Listed below are 9 crystals of three elements. Their band gap and elastic constant C12 were calculated in GPAW 26.7.0 with LDA.

| crystal | band gap (eV) | C12 (GPa) |
|---|---|---|
| YGaPb (half-Heusler) | 0.0 | 47.69 |
| Zn2AgAu (Heusler) | 0.0 | 143.03 |
| Li2InAu (F-43m) | 0.0 | 65.79 |
| SrGeO3 (cubic perovskite) | 0.3 | 121.70 |
| Al6SbAs5 (P3m1) | 0.5 | 45.59 |
| Al2AsP (R3m) | 1.2 | 53.69 |
| NbCu3S4 (P-43m) | 1.6 | 17.92 |
| Al2CdSe4 (I-4) | 2.0 | 27.19 |
| ScAlO3 (R32) | 4.4 | 174.37 |

In this table, elastic constant C12 does not follow band gap in any clear way. Elastic constant C12 is highest for ScAlO3 (174.37 GPa) and lowest for NbCu3S4 (17.92 GPa).